Recorded below are the mean nearest-neighbour distance and shear modulus of 13 crystals of space group P-4m2. Every value was calculated with PBEsol using GPAW.

```
crystal      mean nearest-neighbour distance (Å)  shear modulus (GPa)
CsKMgSe2                                  2.9757                    9
MgCdTe2                                   2.7888                   13
In3AgSb2Te2                               2.7783                   17
In3AuSb2Te2                               2.7689                   18
GaAgTe2                                   2.6746                   16
InBSb2                                    2.4559                   28
Si7Ge                                     2.3629                   60
AgGaS2                                    2.3620                   22
Cu2BrCl                                   2.3327                   11
HfMoN2F2                                  2.1509                   85
ScInN2                                    2.1068                   44
HfSiC2                                    1.9938                   37
AlBN2                                     1.6932                  176
```

Sorting the table by shear modulus shows the mean nearest-neighbour distance decreasing for the most part. A departure from this is found for In3AuSb2Te2 and Cu2BrCl. Although the shear modulus of In3AuSb2Te2 is higher (18 GPa versus 11 GPa), its mean nearest-neighbour distance is larger (2.7689 Å versus 2.3327 Å).